This brief covers 11 crystals of space group P-43m. The volume per atom, formation energy and band gap in the table come from my r2SCAN calculations in GPAW.

\begin{tabular}{lrrr}
\hline
crystal & volume per atom (Å³) & formation energy (eV/atom) & band gap (eV) \\
\hline
Sn3C5 & 12.895 & 1.15 & 0.00 \\
Mg7CdSi4 & 21.220 & -0.16 & 0.00 \\
Rb4TiSe4 & 36.414 & -1.41 & 2.48 \\
Mg3Cu3Bi4 & 26.550 & 0.10 & 0.00 \\
GeSn3Pb4 & 36.637 & 0.14 & 0.00 \\
Ga3In5Au4 & 22.059 & -0.26 & 0.00 \\
Ga3In5Pt4 & 20.248 & -0.58 & 0.00 \\
Si4Ge3C & 18.143 & 0.22 & 0.00 \\
Hg3PbTe4 & 38.638 & -0.20 & 0.19 \\
Ge5C3 & 14.409 & 0.57 & 0.00 \\
Ca4Cl5F3 & 21.105 & -3.08 & 5.75 \\
\hline
\end{tabular}

Of all entries, Sn3C5 shows the highest formation energy, 1.15 eV/atom. At the other end is Ca4Cl5F3, with −3.08 eV/atom. Where the band gap is larger, the formation energy is usually lower. Hg3PbTe4 and Ga3In5Pt4 do not fit the tendency. With 0.19 eV against 0.00 eV, Hg3PbTe4 has the larger band gap, while its formation energy of −0.20 eV/atom is higher than the −0.58 eV/atom of Ga3In5Pt4. The crystals that contain carbon, 3 in number, average 0.65 eV/atom in formation energy, while the rest average −0.68 eV/atom.